# Crystals of 5 elements: calculated formation energy, volume per atom and transverse speed of sound

For 13 crystals of 5 elements, formation energy, volume per atom and transverse speed of sound were computed using PET-OMAD-S in UPET, and the results are collected below.

```
crystal	structure	formation energy (eV/atom)	volume per atom (Å³)	transverse speed of sound (km/s)
AlGa2InSb2As2	Cm	-0.1825	27.0	2.329
Al5In3Sb3As2P3	Pm	-0.2341	25.9	2.532
Li2YSbTe2Se2	P2/m	-0.9843	25.2	2.077
Zn2Cd2TeSeS2	Fmm2	-0.5775	24.7	1.989
Zn2CdHg3Se3S3	P31m	-0.4260	24.7	1.658
ZnHgSiSe2S2	P-4	-0.4836	22.6	1.938
Al3Ga6In2SbP12	C2	-0.3024	21.6	2.616
Ca4Li4SbAs2P	Fmm2	-0.8913	21.4	2.908
ZnCuAgGeS4	I-4	-0.4255	19.5	2.376
TaNb3BiAsP2	Pm	-0.5736	17.7	2.817
TiNbAl2W2C2	P3m1	-0.4152	13.4	3.514
MgTiAlInN4	P3m1	-0.8262	12.0	3.789
TiRuMo2CN	Pmm2	-0.3868	11.7	3.689
```

The volume per atom mostly runs against the transverse speed of sound here, with some exceptions. Not every pair fits. Al5In3Sb3As2P3 has 2.532 km/s for the transverse speed of sound and ZnHgSiSe2S2 has 1.938 km/s, but the volume per atom of Al5In3Sb3As2P3 (25.9 Å³) is larger than that of ZnHgSiSe2S2 (22.6 Å³). At 3.789 km/s, the transverse speed of sound of MgTiAlInN4 is the highest in the set, while Zn2CdHg3Se3S3 sits at the bottom with 1.658 km/s.